# Computed minimum direct gaps for crystals that contain selenium

The table lists the minimum direct gaps of 12 crystals that contain selenium, as calculated with evGW0@r2SCAN in VASP 6.6.1. The geometries used here were obtained from an earlier relaxation with r2SCAN+D3(BJ). The mean atomic mass is not a calculated result. It follows directly from the chemical formula.

<table>
<tr><th>crystal</th><th>minimum direct gap (eV)</th><th>mean atomic mass (u)</th></tr>
<tr><td>In2TeSe (P3m1)</td><td>1.0</td><td>109.1</td></tr>
<tr><td>InSe (P6_3mc)</td><td>1.3</td><td>96.9</td></tr>
<tr><td>Ga2TeSe (P-3m1)</td><td>1.7</td><td>86.5</td></tr>
<tr><td>Hf2Sn2SeS7 (P3m1)</td><td>2.3</td><td>74.8</td></tr>
<tr><td>GaSe (P6_3mc)</td><td>2.3</td><td>74.3</td></tr>
<tr><td>Zr3SeS5 (R3)</td><td>2.3</td><td>57.0</td></tr>
<tr><td>Sn3SeS5 (R3)</td><td>2.6</td><td>66.2</td></tr>
<tr><td>Hf3SeS5 (R3)</td><td>2.7</td><td>86.1</td></tr>
<tr><td>Al2TeSe (P-3m1)</td><td>2.7</td><td>65.1</td></tr>
<tr><td>SeO2 (Aea2)</td><td>4.3</td><td>37.0</td></tr>
<tr><td>GaSeBr7 (Pc)</td><td>4.4</td><td>78.7</td></tr>
<tr><td>Se2C (rutile)</td><td>4.6</td><td>56.7</td></tr>
</table>

Crystals with a larger minimum direct gap mostly have a lower mean atomic mass. An exception is seen for GaSeBr7 and Zr3SeS5: GaSeBr7 has the larger minimum direct gap of the two (4.4 eV against 2.3 eV), yet its mean atomic mass is higher (78.7 u against 57.0 u). Another exception is found for Hf3SeS5 and GaSe. Although Hf3SeS5 has the larger minimum direct gap (2.7 eV against 2.3 eV), its mean atomic mass of 86.1 u is higher than that of GaSe (74.3 u). The minimum direct gap ranges from 1.0 eV for In2TeSe to 4.6 eV for Se2C.